Distance to the site's neighbours and change in volume per atom of point defects in crystals that contain tellurium

The distance to the site's neighbours and change in volume per atom shown here for 8 point defects in crystals that contain tellurium were obtained by calculation, with PBEsol as the method and CP2K as the program.

| crystal | crystal structure | defect | mean distance to neighbours (Å) | change in volume (%) |
|---|---|---|---|---|
| Cs2TeCl6 | Fm-3m | Bi-doped, cell of 36 atoms | 2.65 | -0.04 |
| InMo3Te3 | P6_3/m | Zn-doped, cell of 28 atoms | 3.48 | -1.16 |
| Hg2TeSe | R3m | In-doped, cell of 28 atoms | 2.73 | 0.66 |
| TiTeO | P3m1 | Bi-doped, cell of 27 atoms | 2.59 | 2.53 |
| CdHgTeSe | Pmm2 | 25% Sb | 2.76 | -0.39 |
| Hf2Sn2TeS7 | Cm | Sb-doped, cell of 24 atoms | 2.65 | 1.44 |
| ZnCdTe2 | P3m1 | 5.56% As | 2.47 | -1.52 |
| LiTeH | Pmc2_1 | 25% P | 1.45 | -14.81 |

The distance to the site's neighbours spans from 1.45 Å for LiTeH with 25% P up to 3.48 Å for Zn-doped InMo3Te3. We see no systematic link between the distance to the site's neighbours and the change in volume per atom among these crystals.